## Crystals of four elements: maximum atomic spin moment and band gap

What follows is a table of maximum atomic spin moment and band gap for 9 crystals of four elements, computed with HSE06 in VASP. Before these calculations, the structures were relaxed with PBE, which is a different method from the one used for the values here. The mean atomic mass column did not need any calculation, since it comes straight from the chemical formula.

| crystal | max. spin moment of an atom (μB) | mean atomic mass (u) | band gap (eV) |
|---|---|---|---|
| LiTiPbH6 (F-43m) | 0.287 | 29.78 | 0.0 |
| TiWCN (P3m1) | 0.791 | 64.43 | 0.0 |
| Ba2TaRuO6 (P4/mmm) | 0.795 | 65.27 | 0.0 |
| VIn2CS (P-6m2) | 1.475 | 64.93 | 0.0 |
| K2ReI3Cl3 (Fmm2) | 2.671 | 83.50 | 2.2 |
| Cr2InBiO6 (R3) | 2.912 | 52.38 | 2.9 |
| AlFe2BiO6 (R3) | 4.136 | 44.36 | 2.6 |
| K2NaFeF6 (Fm-3m) | 4.344 | 27.10 | 5.1 |
| LiMn2InTe4 (I-42m) | 4.429 | 92.75 | 2.3 |

The band gap and the maximum atomic spin moment mostly move together in this table, with a larger band gap usually meaning a larger maximum atomic spin moment. An example that does not fit is Cr2InBiO6, whose band gap of 2.9 eV is larger than the 2.3 eV of LiMn2InTe4, while its maximum atomic spin moment, at 2.912 μB, is smaller than the 4.429 μB of LiMn2InTe4. Of the crystals in the table, LiMn2InTe4 has the largest maximum atomic spin moment (4.429 μB) and LiTiPbH6 the smallest maximum atomic spin moment (0.287 μB).

Keep in mind that calculations like these don't tell us whether all of these crystals can actually be made. Some of them exist only on paper.